### Computed ionisation energy, electron affinity and minimum direct gap for films that contain nitrogen

Listed below are the ionisation energy, electron affinity and minimum direct gap of 6 films that contain nitrogen, as calculated with HSE06+D3(BJ) using the unnamed plane-wave code. The geometries were not relaxed in these calculations but had been optimized earlier with PBEsol.

```
crystal,crystal structure,film,ionisation energy (eV),electron affinity (eV),minimum direct gap (eV)
SiGeSnN4(010),P2_1/m,7.8 Å,6.292,5.11,1.19
AlN(001),rock salt,22.2 Å,5.281,1.02,4.26
Sc5AlN6(100),C2/m,13.2 Å,3.816,2.70,1.12
YSc3InN5(110),I4mm,4.6 Å,3.777,1.92,1.86
Sc4InN5(100),C2/m,18.4 Å,3.633,3.18,1.11
Y2ScGaN4(11-20),R3m,8.2 Å,3.545,1.94,1.68
```

No clear relation between the ionisation energy and the minimum direct gap is apparent in this table. Of the crystals listed, SiGeSnN4(010) has the highest ionisation energy (6.292 eV) and Y2ScGaN4(11-20) the lowest ionisation energy (3.545 eV).